Crystals that contain antimony compared by minimum direct gap and mean nearest-neighbour distance

GPAW calculations at the SCAN level gave the minimum direct gap and mean nearest-neighbour distance of 13 crystals that contain antimony shown in the table. The mean atomic mass is not a result of the calculations. It follows directly from the chemical formula.

| crystal | structure | mean atomic mass (u) | minimum direct gap (eV) | mean nearest-neighbour distance (Å) |
|---|---|---|---|---|
| Rb3Sb | Fm-3m | 94.5 | 1.166 | 3.8137 |
| K3Sb | Fm-3m | 59.8 | 1.329 | 3.6368 |
| KNa2Sb | Heusler | 51.7 | 1.352 | 3.3305 |
| NaSrSb | half-Heusler | 77.5 | 2.047 | 3.2986 |
| Na3Sb | Fm-3m | 47.7 | 1.020 | 3.2230 |
| Li3Sb | Fm-3m | 35.6 | 2.741 | 2.8342 |
| YNiSb | half-Heusler | 89.8 | 1.352 | 2.7225 |
| ZrIrSb | half-Heusler | 135.1 | 1.903 | 2.7164 |
| HfIrSb | half-Heusler | 164.2 | 1.228 | 2.6999 |
| AlSb | zinc blende | 74.4 | 1.830 | 2.6643 |
| TiIrSb | half-Heusler | 120.6 | 1.982 | 2.6344 |
| AlGaSbAs | R3m | 73.3 | 0.776 | 2.5090 |
| Al2SbP | P-4m2 | 51.7 | 0.955 | 2.4723 |

The largest mean nearest-neighbour distance in the table is that of Rb3Sb, 3.8137 Å, and the smallest is that of Al2SbP, 2.4723 Å. Comparing the minimum direct gap with the mean nearest-neighbour distance for these crystals gives no clear relation. For K3Sb and YNiSb, the minimum direct gap is nearly the same (1.329 eV, 1.352 eV), whereas the mean nearest-neighbour distance is 3.6368 Å for K3Sb and 2.7225 Å for YNiSb.